### Table of band gaps for crystals of space group P-42_1c

The data cover 14 crystals of space group P-42_1c. Their band gaps were computed in VASP at the PBEsol level. The mean atomic mass follows directly from the formula of each crystal.

| crystal | mean atomic mass (u) | band gap (eV) |
|---|---|---|
| Bi2O3 | 93 | 1.350 |
| In2O3 | 56 | 0.849 |
| Ga4Te | 81 | 0.000 |
| Na3PS4 | 29 | 2.136 |
| Na3AsS4 | 34 | 1.405 |
| Na4SnS4 | 38 | 2.064 |
| Sc4Te | 61 | 0.000 |
| TlPO3 | 57 | 3.323 |
| Pd4Se | 101 | 0.000 |
| Pd4S | 92 | 0.000 |
| Y2O3 | 45 | 3.401 |
| In4Te | 117 | 0.000 |
| In4S | 98 | 0.000 |
| Sc2O3 | 28 | 4.166 |

The 5 crystals that contain oxygen have a mean band gap of 2.618 eV. The other crystals have a mean of 0.623 eV. The mean atomic mass mostly falls as the band gap rises. Crystals with a larger band gap usually show a lower mean atomic mass. Bi2O3 and Sc4Te go against this tendency. Bi2O3 has the larger band gap of the two (1.350 eV against 0.000 eV). Yet its mean atomic mass is higher (93 u against 61 u).

Band gaps calculated with PBEsol are usually smaller than measured ones.